For 12 point defects in crystals that contain oxygen, this entry gives maximum atomic spin moment and maximum gap near the Fermi level as obtained from RS-DDH calculations in the unnamed plane-wave code. Relaxed structures served as input, obtained beforehand with r2SCAN.

```json
[
  {"crystal": "Sr2Ti3O8", "crystal structure": "C2/m", "defect": "Ta-doped, cell of 26 atoms", "max. spin moment of an atom (μB)": 0.7, "max. gap near the Fermi level (eV)": 3.31},
  {"crystal": "Ga4GeO8", "crystal structure": "C2/m", "defect": "Cd-doped, cell of 26 atoms", "max. spin moment of an atom (μB)": 0.3, "max. gap near the Fermi level (eV)": 2.55},
  {"crystal": "AlCuO2", "crystal structure": "P6_3/mmc", "defect": "Pt-doped, cell of 32 atoms", "max. spin moment of an atom (μB)": 0.3, "max. gap near the Fermi level (eV)": 1.12},
  {"crystal": "Ca2Ga2O5", "crystal structure": "Ima2", "defect": "Zn-doped, cell of 36 atoms", "max. spin moment of an atom (μB)": 0.2, "max. gap near the Fermi level (eV)": 3.12},
  {"crystal": "Ni2SiO4", "crystal structure": "spinel", "defect": "As-doped, cell of 56 atoms", "max. spin moment of an atom (μB)": 1.7, "max. gap near the Fermi level (eV)": 1.68},
  {"crystal": "BiFeO3", "crystal structure": "R3c", "defect": "Ga-doped, cell of 40 atoms", "max. spin moment of an atom (μB)": 4.0, "max. gap near the Fermi level (eV)": 2.63},
  {"crystal": "CaGa2O4", "crystal structure": "spinel", "defect": "Na-doped, cell of 28 atoms", "max. spin moment of an atom (μB)": 0.2, "max. gap near the Fermi level (eV)": 3.66},
  {"crystal": "MoO3", "crystal structure": "P2_1/c", "defect": "Ir-doped, cell of 32 atoms", "max. spin moment of an atom (μB)": 1.1, "max. gap near the Fermi level (eV)": 1.42},
  {"crystal": "MgTi2O5", "crystal structure": "Cmcm", "defect": "Cu-doped, cell of 48 atoms", "max. spin moment of an atom (μB)": 0.8, "max. gap near the Fermi level (eV)": 4.11},
  {"crystal": "SiO2", "crystal structure": "P4_12_12", "defect": "6.25% Au", "max. spin moment of an atom (μB)": 0.3, "max. gap near the Fermi level (eV)": 3.59},
  {"crystal": "TaInO4", "crystal structure": "P2/c", "defect": "Ge-doped, cell of 24 atoms", "max. spin moment of an atom (μB)": 0.4, "max. gap near the Fermi level (eV)": 3.68},
  {"crystal": "ScVO4", "crystal structure": "I4_1/a", "defect": "Pb-doped, cell of 24 atoms", "max. spin moment of an atom (μB)": 0.3, "max. gap near the Fermi level (eV)": 2.86}
]
```

Of the crystals listed, Cu-doped MgTi2O5 has the largest maximum gap near the Fermi level, 4.11 eV, and Pt-doped AlCuO2 the smallest, 1.12 eV. The maximum gap near the Fermi level gives little guide to the maximum atomic spin moment here.